The table below lists the substitution energy and density of states near the Fermi level of 18 zinc-doped crystals, all calculated with PBE in GPAW 26.7.0.

```
crystal     crystal structure                                                                 defect  substitution energy (eV)  DOS within 0.4 eV of the Fermi level (states/eV per atom)
Fe9Co7                  Pm-3m                                             Zn-doped, cell of 32 atoms                       0.5                                                       0.62
Zr4AlCdC2               P-6m2  Zn-doped, −0.75% biaxial strain in the (0001) plane, cell of 32 atoms                       0.7                                                       0.59
In                        fcc                                             Zn-doped, cell of 27 atoms                       0.4                                                       0.48
TiAl2                I4_1/amd                                             Zn-doped, cell of 24 atoms                       0.3                                                       0.47
Co2PdPtSi2              P-4m2                                             Zn-doped, cell of 24 atoms                       0.6                                                       0.43
LiGa2Ru               Heusler                                             Zn-doped, cell of 32 atoms                       1.2                                                       0.41
Al3Rh                  P4/mmm                                             Zn-doped, cell of 32 atoms                       1.8                                                       0.40
InBi                   P4/nmm                                             Zn-doped, cell of 32 atoms                       0.5                                                       0.40
CaAl2InAs                P3m1                                             Zn-doped, cell of 30 atoms                       0.0                                                       0.37
Hf4AlInC2               P-6m2                                             Zn-doped, cell of 32 atoms                       0.7                                                       0.34
Al3Ni2                  P-3m1                                             Zn-doped, cell of 30 atoms                       0.8                                                       0.32
PtSi                     Pnma                                             Zn-doped, cell of 32 atoms                       2.1                                                       0.27
ZrAl3                  I4/mmm                                             Zn-doped, cell of 32 atoms                       0.2                                                       0.27
Al6Re                    Cmcm                                             Zn-doped, cell of 28 atoms                       0.2                                                       0.26
CoNi3Si8                Pm-3m                                             Zn-doped, cell of 24 atoms                       0.2                                                       0.22
CaAl2Si2                P-3m1                                             Zn-doped, cell of 30 atoms                       0.4                                                       0.16
NaLiGaH2                 I4mm                                             Zn-doped, cell of 25 atoms                       0.2                                                       0.11
Al3PN2                   P3m1                                             Zn-doped, cell of 36 atoms                       1.1                                                       0.07
```

The highest density of states near the Fermi level here belongs to Zn-doped Fe9Co7, at 0.62 states/eV per atom. The lowest density of states near the Fermi level belongs to Zn-doped Al3PN2, at 0.07 states/eV per atom. There's no clear trend linking the substitution energy to the density of states near the Fermi level among these crystals. The defects are neutral, and their energies refer to atoms exchanged with the pure elements.